## Transverse speed of sound, elastic constant C12 and elastic constant C13 across crystals that contain magnesium

We calculate the transverse speed of sound, elastic constant C12 and elastic constant C13 of 9 crystals that contain magnesium with MACE-MPA-0 in MACE and collect the values in the table below.

| crystal | structure | transverse speed of sound (km/s) | C12 (GPa) | C13 (GPa) |
|---|---|---|---|---|
| MgZnO2 | P-6m2 | 3.288 | 139 | 100.3 |
| Mg2Co3Cu3C2 | P-4m2 | 3.029 | 102 | 99.9 |
| MgSc2Si2O8 | P-3c1 | 3.117 | 69 | 79.6 |
| MgGeN2 | P3m1 | 4.039 | 83 | 69.0 |
| MgZnCdSe3 | P3m1 | 2.167 | 52 | 41.7 |
| MgHgPb2As4 | I-4 | 1.197 | 38 | 40.3 |
| Mg4TeSe2S | P3m1 | 2.259 | 38 | 32.1 |
| Mg3Zn2CdSe6 | P3m1 | 2.112 | 36 | 29.3 |
| Mg3BiAs2P | P-6m2 | 1.655 | 52 | 10.3 |

A higher elastic constant C12 tends to go with a higher transverse speed of sound. Mg3BiAs2P breaks the pattern relative to Mg4TeSe2S. Its elastic constant C12 is higher (52 GPa against 38 GPa), and still its transverse speed of sound is lower (1.655 km/s against 2.259 km/s).